The table lists band gap, density of states near the Fermi level, work function and mean nearest-neighbour distance for 10 films that contain strontium. All values were calculated with PBEsol in VASP 6.6.1.

| crystal | crystal structure | film | band gap (eV) | DOS within 0.2 eV of the Fermi level (states/eV per atom) | work function (eV) | mean nearest-neighbour distance (Å) |
|---|---|---|---|---|---|---|
| SrGaCu2(11-20) | R-3m | 6.4 Å | 0.00 | 0.634 | 3.5 | 2.579 |
| SrCaMg4(10-10) | P6_3mc | 11.0 Å | 0.00 | 0.868 | 3.0 | 3.255 |
| SrAlGa(11-20) | – | 11 Å, Al at the surface | 0.00 | 0.902 | 3.7 | 2.816 |
| SrCo2P2(101) | I4/mmm | 10.6 Å | 0.00 | 0.632 | 4.5 | 2.331 |
| CsBa3Sr(100) | – | 11 Å, Cs at the surface | 0.00 | 1.430 | 2.1 | 4.232 |
| Ba3SrLa(100) | – | 11 Å, La at the surface | 0.00 | 1.739 | 2.6 | 3.932 |
| Sr2AgPtAs2(11-20) | P-6m2 | 8.7 Å | 0.00 | 0.586 | 3.8 | 2.655 |
| SrAl2Si2(10-11) | P-3m1 | 9.7 Å | 0.00 | 0.065 | 3.6 | 2.597 |
| Sr2N(11-20) | R-3m | 9.5 Å | 0.00 | 0.400 | 2.3 | 2.414 |
| Sr2VO4(001) | I4/mmm | 12.6 Å | 0.00 | 0.357 | 1.9 | 2.101 |

- On the whole, density of states near the Fermi level follows mean nearest-neighbour distance: where the mean nearest-neighbour distance is larger, the density of states near the Fermi level tends to be higher.
- The trend does not hold for SrAl2Si2(10-11) and SrCo2P2(101). Although the mean nearest-neighbour distance of SrAl2Si2(10-11) is larger (2.597 Å versus 2.331 Å), its density of states near the Fermi level is lower (0.065 states/eV per atom versus 0.632 states/eV per atom).
- Likewise, Sr2AgPtAs2(11-20) has a larger mean nearest-neighbour distance than SrGaCu2(11-20), 2.655 Å compared with 2.579 Å, while its density of states near the Fermi level is lower, with 0.586 states/eV per atom for Sr2AgPtAs2(11-20) and 0.634 states/eV per atom for SrGaCu2(11-20).
- CsBa3Sr(100) and Sr2VO4(001) mark the two ends of the range in mean nearest-neighbour distance, with 4.232 Å and 2.101 Å.